# Table of elastic constant C44, transverse speed of sound and maximum zone-centre phonon frequency without LO shift for crystals that contain cobalt

Listed are 17 crystals that contain cobalt with their elastic constant C44, transverse speed of sound and maximum zone-centre phonon frequency without LO shift, as calculated in UPET with PET-OMat-S.

\begin{tabular}{lrrr}
\hline
crystal & C44 (GPa) & transverse speed of sound (km/s) & max. phonon at Γ, no LO shift (cm⁻¹) \\
\hline
Al3CoNiRh (P4mm) & 116.62 & 3.49 & 373 \\
NbCo6W (P-6m2) & 109.07 & 3.35 & 290 \\
MnCoNi3Pt3 (P-4m2) & 104.78 & 2.44 & 238 \\
CoCu2 (I4/mmm) & 87.80 & 2.47 & 241 \\
ZrCoAs (half-Heusler) & 78.44 & 3.33 & 246 \\
Co10NiPd (P3m1) & 74.50 & 3.11 & 291 \\
MnCo2 (cubic Laves) & 73.82 & 2.57 & 392 \\
Co3GeSnS2 (R-3m) & 73.50 & 2.96 & 411 \\
Co6Cu (P-3m1) & 67.46 & 3.03 & 294 \\
CoMoSi (half-Heusler) & 64.82 & 3.05 & 318 \\
Ti2CoCuSn2 (P3m1) & 59.27 & 2.42 & 240 \\
CoCu (WC type) & 48.83 & 2.70 & 262 \\
InCo2Cu (P3m1) & 48.59 & 1.90 & 257 \\
Fe2CoNi (R-3m) & 45.36 & 2.38 & 289 \\
CoNiTe2 (R-3m) & 44.58 & 1.49 & 149 \\
Fe5CoSe6 (P-3m1) & 18.33 & 1.63 & 180 \\
CoCu4O5 (P3m1) & 13.83 & 1.85 & 458 \\
\hline
\end{tabular}

Where the elastic constant C44 was higher, the transverse speed of sound was mostly higher too. The comparison of MnCoNi3Pt3 with CoMoSi ran the other way. With 104.78 GPa against 64.82 GPa, MnCoNi3Pt3 had the higher elastic constant C44, yet its transverse speed of sound of 2.44 km/s was lower than the 3.05 km/s of CoMoSi. The highest elastic constant C44 was found for Al3CoNiRh, at 116.62 GPa. The lowest elastic constant C44 was that of CoCu4O5, at 13.83 GPa. The elastic constant C44 was almost equal for Fe2CoNi and CoNiTe2, at 45.36 GPa and 44.58 GPa, while the transverse speed of sound differed clearly, at 2.38 km/s and 1.49 km/s.